### Densities of states near the Fermi level for a set of crystals of three elements

Below you will find 19 crystals of three elements, together with their densities of states near the Fermi level. These numbers were calculated using SIESTA and PW91. A separate method, PBEsol, was used to relax the crystal structures before these calculations were run. Unlike the other columns, the mean atomic mass is simply worked out from the formula of each crystal.

```
crystal,structure,mean atomic mass (u),DOS within 0.2 eV of the Fermi level (states/eV per atom)
Mg4CuO5,I4/mmm,24.1,0.30
CaFeO3,cubic perovskite,28.8,0.21
CoNi2Si6,I4/mmm,38.3,0.15
Ti2InC,P6_3/mmc,55.6,0.30
Mn2CoNi,P4/mmm,56.9,0.74
VMnNi6,Pmm2,57.3,0.82
Nb3CN,R3m,60.9,0.54
Al2RhRu,P4/mmm,64.5,0.38
MgCuAg,Imma,65.2,0.38
LaScFe4,F-43m,67.9,0.97
NbCo2Cu,P3m1,68.6,0.87
LaFeSi,P4/nmm,74.3,0.89
HfNbN2,P4/mmm,74.9,0.43
ZrWN2,P-6m2,75.8,0.23
ZrHfSi2,Pmn2_1,81.5,0.23
NbMo3As4,Pm,85.1,0.58
In2TeC,R3m,92.3,0.02
AlPtMo6,Pm-3,99.7,0.54
CuAuSn8,C222,121.0,0.45
```

The highest density of states near the Fermi level in this table is that of LaScFe4, 0.97 states/eV per atom, while the lowest is that of In2TeC, 0.02 states/eV per atom. In this table, the density of states near the Fermi level and the mean atomic mass show no clear relation to each other. The 3 crystals that contain iron have a mean density of states near the Fermi level of 0.69 states/eV per atom, while the rest have a mean of 0.43 states/eV per atom.